## Density of states near the Fermi level, density and volume per atom for a set of crystals of three elements

Below are calculated density of states near the Fermi level, density and volume per atom for 6 crystals of three elements. The calculations used PBE and ran in VASP.

| crystal | DOS within 0.2 eV of the Fermi level (states/eV per atom) | density (g/cm³) | volume per atom (Å³) |
|---|---|---|---|
| YCo4Ni (P-6m2) | 1.406 | 7.735 | 13.72 |
| HfFeGe (P-62m) | 0.656 | 11.059 | 15.36 |
| Ga2Cd3Pt3 (Pmm2) | 0.332 | 11.805 | 18.67 |
| AlCu2B2 (Cmmm) | 0.297 | 5.429 | 10.75 |
| Li2NiAs2 (Cmcm) | 0.257 | 4.390 | 16.83 |
| Si5Sn2Pb (Pm) | 0.033 | 4.617 | 26.30 |

The density of states near the Fermi level ranges from 0.033 states/eV per atom for Si5Sn2Pb up to 1.406 states/eV per atom for YCo4Ni. As a rule, the density of states near the Fermi level goes up with the density. It is a tendency, not a law. Not every crystal fits. Ga2Cd3Pt3 has a higher density than YCo4Ni, 11.805 g/cm³ against 7.735 g/cm³. Yet its density of states near the Fermi level is lower, 0.332 states/eV per atom against 1.406 states/eV per atom.